# A table of Fermi velocity and density of states near the Fermi level for crystals of three elements

Calculations with r2SCAN+SOC in the unnamed code supply the Fermi velocity and density of states near the Fermi level of 11 crystals of three elements, which the following table sets side by side. Before these calculations, PBE relaxes the crystal structures.

| crystal | structure | mean Fermi velocity (×10⁵ m/s) | DOS within 0.2 eV of the Fermi level (states/eV per atom) |
|---|---|---|---|
| ZnSiSb2 | R3m | 4.3 | 0.180 |
| Hf2CN | P4/mmm | 9.5 | 0.207 |
| ZnSiBi2 | R3m | 4.8 | 0.212 |
| HfTaC2 | R-3m | 7.8 | 0.269 |
| TiRe2Mo | Heusler | 3.6 | 0.305 |
| Ti2CN | P4/mmm | 6.2 | 0.309 |
| AuPdSn2 | P-3m1 | 9.6 | 0.359 |
| TaWMo2 | Cmm2 | 6.9 | 0.413 |
| In2CN | P4/mmm | 5.0 | 0.457 |
| Cu2TeSe | P-6m2 | 5.8 | 0.549 |
| VNiPt | Imm2 | 3.6 | 0.800 |

We find no obvious pattern linking the density of states near the Fermi level to the Fermi velocity across the table. The density of states near the Fermi level barely separates TiRe2Mo (0.305 states/eV per atom) from Ti2CN (0.309 states/eV per atom). The Fermi velocity does, with 3.6 ×10⁵ m/s against 6.2 ×10⁵ m/s. The highest density of states near the Fermi level belongs to VNiPt (0.800 states/eV per atom) and the lowest to ZnSiSb2 (0.180 states/eV per atom).